### Computed mean nearest-neighbour distance and elastic constant C44 across crystals of space group P4/m

Below are the mean nearest-neighbour distance and elastic constant C44 for 9 crystals of space group P4/m, calculated with SevenNet-0 as implemented in SevenNet 0.13.0.

| crystal | mean nearest-neighbour distance (Å) | C44 (GPa) |
|---|---|---|
| La4InGe4Sn | 2.8976 | 24.4 |
| In5Ni4Cu | 2.7092 | 29.6 |
| La4InSi4Sn | 2.8230 | 33.3 |
| Al5Ni4Cu | 2.4963 | 57.5 |
| HfSnPb2O6 | 2.2056 | 74.9 |
| Sr2HfSnO6 | 2.1944 | 84.1 |
| Sr2HfTiO6 | 2.1339 | 94.2 |
| Al5Co4Ni | 2.4673 | 99.4 |
| MnFeMo4B4 | 2.1506 | 106.6 |

Looking at the mean nearest-neighbour distance, the extremes are La4InGe4Sn at 2.8976 Å and Sr2HfTiO6 at 2.1339 Å. On the whole, a higher elastic constant C44 goes along with a smaller mean nearest-neighbour distance in this set. This does not hold for Al5Co4Ni and Sr2HfSnO6: the elastic constant C44 of Al5Co4Ni is higher (99.4 GPa compared with 84.1 GPa), but its mean nearest-neighbour distance is larger, 2.4673 Å against 2.1944 Å.